The calculations used optB88-vdW in CP2K and cover 11 films that contain nitrogen. For each, the table gives the ionisation energy, minimum direct gap and electron affinity. The calculations used structures that had previously been relaxed with PBE.

| crystal | crystal structure | film | ionisation energy (eV) | minimum direct gap (eV) | electron affinity (eV) |
|---|---|---|---|---|---|
| Si3N4(0001) | P6_3/m | 4.4 Å | 6.04 | 1.3 | 4.8 |
| Sc3InN4(11-20) | R-3m | 8.1 Å | 4.05 | 0.6 | 3.5 |
| AlGaIn2N4(11-20) | P3m1 | 8.4 Å | 5.59 | 0.7 | 4.9 |
| ScN(110) | rock salt | 9.6 Å | 3.74 | 0.8 | 3.2 |
| Ga2PN(11-20) | P3m1 | 5.3 Å | 5.66 | 1.1 | 4.8 |
| HfAlN2F(11-20) | P-6m2 | 10.0 Å | 4.55 | 0.4 | 4.1 |
| Sc4AlInN6(010) | Pmmn | 9.4 Å | 3.79 | 1.1 | 2.7 |
| ZnGeN2(100) | Pna2_1 | 8.3 Å | 5.81 | 1.2 | 4.7 |
| B2PN(11-20) | P3m1 | 5.8 Å | 5.49 | 1.2 | 4.5 |
| AlGaB2N4(11-20) | P3m1 | 4.3 Å | 5.26 | 1.5 | 3.8 |
| Sc5InN6(010) | C2/m | 14.5 Å | 3.94 | 0.6 | 3.4 |

The highest ionisation energy in the table belongs to Si3N4(0001), at 6.04 eV, and the lowest ionisation energy to ScN(110), at 3.74 eV. The electron affinity mostly increases with the ionisation energy, so a higher ionisation energy usually means a larger electron affinity. A departure from this pattern appears for ZnGeN2(100) and AlGaIn2N4(11-20). The ionisation energy is higher for ZnGeN2(100) (5.81 eV) than for AlGaIn2N4(11-20) (5.59 eV), yet the electron affinity is smaller for ZnGeN2(100) (4.7 eV) than for AlGaIn2N4(11-20) (4.9 eV). Separating the 4 crystals that contain scandium from the rest gives mean ionisation energy values of 3.88 eV and 5.49 eV, respectively.